Using PBE0 as implemented in VASP 6.6.1, the minimum direct gaps were computed for 6 crystals of space group Pmm2. The table summarizes these values. The crystal structures were relaxed beforehand with a different method, PBE. While the other quantities were calculated, the mean atomic mass is obtained simply from the formula.

| crystal | mean atomic mass (u) | minimum direct gap (eV) |
|---|---|---|
| CaTi2PbO6 | 43.90 | 5.1 |
| SrTi2PbO6 | 48.65 | 5.0 |
| BaTi2PbO6 | 53.63 | 4.7 |
| ZrTiGe2O6 | 38.03 | 4.0 |
| SrPbPI | 113.17 | 2.4 |
| Mg2Hg2Te3Se | 113.95 | 1.8 |

The minimum direct gap ranges from 1.8 eV for Mg2Hg2Te3Se to 5.1 eV for CaTi2PbO6. Crystals with a higher mean atomic mass tend to have a smaller minimum direct gap, although the relation is not strict. A case that does not fit is that of SrTi2PbO6 and ZrTiGe2O6. The mean atomic mass is 48.65 u for SrTi2PbO6 and 38.03 u for ZrTiGe2O6, and the minimum direct gap is 5.0 eV and 4.0 eV, so the crystal with the higher mean atomic mass here has the larger minimum direct gap. In the series CaTi2PbO6 5.1 eV, SrTi2PbO6 5.0 eV, BaTi2PbO6 4.7 eV, only one element changes, moving down a group of the periodic table, and the minimum direct gap falls at each step.